Below are the degree of spin polarisation near the Fermi level and net spin moment per atom of 11 crystals that contain iron. They were calculated with PBE. The program was GPAW.

| crystal | structure | degree of spin polarisation (%) | net moment per atom (μB) |
|---|---|---|---|
| Fe2CuAuAs2 | P-4m2 | 49.5 | 0.7 |
| Ca2ZrFeO6 | Fm-3m | 100.0 | 0.2 |
| FeS | zinc blende | 28.9 | 0.3 |
| Fe5Pd | P-3m1 | 58.8 | 2.3 |
| FeSe | wurtzite | 72.0 | 1.8 |
| FeMoSbP | Pm | 17.9 | 0.3 |
| Fe3Co2Ni | P-3m1 | 75.2 | 2.1 |
| CrFeAs2 | P-3m1 | 40.4 | 0.6 |
| ScFeGe | P-62m | 50.0 | 0.6 |
| Mn2FeGe | Ama2 | 12.7 | 1.2 |
| Fe2CuAuP2 | P-4m2 | 42.8 | 0.6 |

The net spin moment per atom does not follow the degree of spin polarisation near the Fermi level in any clear way here. The net spin moment per atom ranges from 0.2 μB for Ca2ZrFeO6 to 2.3 μB for Fe5Pd.